### Ionisation energy, surface energy relative to the bulk and H2 and minimum direct gap for a set of films that contain silicon

The ionisation energy, surface energy relative to the bulk and H2 and minimum direct gap of 6 films that contain silicon were obtained from PBEsol calculations run in VASP, and the results are tabulated here.

| crystal | crystal structure | film | ionisation energy (eV) | surface energy against bulk and H2 (J/m²) | minimum direct gap (eV) |
|---|---|---|---|---|---|
| SiGe(010) | Cm | 3.9 Å, H-capped | 4.98 | 0.235 | 1.95 |
| SiC(110) | zinc blende | 20.0 Å, H-capped | 5.05 | -0.019 | 1.47 |
| Si3GeSn2(100) | Imm2 | 4.1 Å, H-capped | 4.85 | 0.263 | 1.36 |
| Si3Sn(100) | Pmma | 5.9 Å, H-capped | 4.76 | 0.173 | 1.17 |
| SiGe3Sn2(100) | Imm2 | 4.2 Å, H-capped | 4.78 | 0.321 | 1.08 |
| SiGe3(11-20) | P3m1 | 11.9 Å, H-capped | 4.38 | 0.294 | 1.04 |

Crystals with a larger minimum direct gap mostly had a higher ionisation energy as well. One counterexample was SiGe(010), whose minimum direct gap of 1.95 eV was larger than that of SiC(110), at 1.47 eV. Its ionisation energy, 4.98 eV, was nevertheless lower than the 5.05 eV found for SiC(110). No crystal in the table had an ionisation energy above that of SiC(110), which was 5.05 eV, or below that of SiGe3(11-20), which was 4.38 eV.